## Calculated maximum zone-centre phonon frequency without LO shift and density of states near the Fermi level of crystals of two elements

Listed here are 10 crystals of two elements together with their maximum zone-centre phonon frequency without LO shift and density of states near the Fermi level, as calculated in the unnamed plane-wave code at the PBEsol level. The mean atomic mass column is derived from the formula, not from the calculations.

<table>
<tr><th>crystal</th><th>structure</th><th>max. phonon at Γ, no LO shift (cm⁻¹)</th><th>DOS within 0.2 eV of the Fermi level (states/eV per atom)</th><th>mean atomic mass (u)</th></tr>
<tr><td>MnTe</td><td>NiAs type</td><td>176.5</td><td>0.974</td><td>91.3</td></tr>
<tr><td>Ta3Au</td><td>Pm-3n</td><td>207.1</td><td>1.392</td><td>185.0</td></tr>
<tr><td>CaSi</td><td>Cmcm</td><td>382.3</td><td>0.464</td><td>34.1</td></tr>
<tr><td>Ti5Cu3</td><td>P4/mmm</td><td>296.6</td><td>0.808</td><td>53.7</td></tr>
<tr><td>InRh</td><td>CsCl type</td><td>178.6</td><td>0.556</td><td>108.9</td></tr>
<tr><td>Ti3N</td><td>P6_322</td><td>600.6</td><td>0.579</td><td>39.4</td></tr>
<tr><td>V3W</td><td>Fm-3m</td><td>287.2</td><td>1.355</td><td>84.2</td></tr>
<tr><td>Mg3In2</td><td>R-3m</td><td>220.1</td><td>0.471</td><td>60.5</td></tr>
<tr><td>Zr3Sn</td><td>I4/mmm</td><td>200.4</td><td>1.040</td><td>98.1</td></tr>
<tr><td>ZrPb2</td><td>Cmcm</td><td>159.1</td><td>0.377</td><td>168.5</td></tr>
</table>

The maximum zone-centre phonon frequency without LO shift ranges from 159.1 cm⁻¹ for ZrPb2 to 600.6 cm⁻¹ for Ti3N. Where the mean atomic mass is higher, the maximum zone-centre phonon frequency without LO shift is usually lower, although the relation is not strict. Compare Ta3Au and MnTe: the mean atomic mass is higher for Ta3Au (185.0 u as opposed to 91.3 u), yet the maximum zone-centre phonon frequency without LO shift of Ta3Au is higher, at 207.1 cm⁻¹ against 176.5 cm⁻¹.